Energy above the bulk, ionisation energy and mean nearest-neighbour distance of single layers that contain sulfur

This table collects energy above the bulk, ionisation energy and mean nearest-neighbour distance for 8 single layers that contain sulfur, each calculated with rev-vdW-DF2 in VASP.

| crystal | energy above the bulk (J/m²) | ionisation energy (eV) | mean nearest-neighbour distance (Å) |
|---|---|---|---|
| SnSO4 | 0.640 | 8.4 | 1.605 |
| HfSnS4 | 0.289 | 6.7 | 2.555 |
| PtSn2S6 | 0.304 | 6.5 | 2.477 |
| GaS | 0.261 | 6.4 | 2.350 |
| Pt2Se3S | 0.409 | 6.0 | 2.465 |
| MgSnP2S6 | 0.254 | 5.9 | 2.195 |
| PdPtSe2S2 | 0.402 | 5.4 | 2.305 |
| SnS | 0.515 | 4.8 | 2.585 |

The mean nearest-neighbour distance and the ionisation energy of these crystals vary independently, as far as the table shows.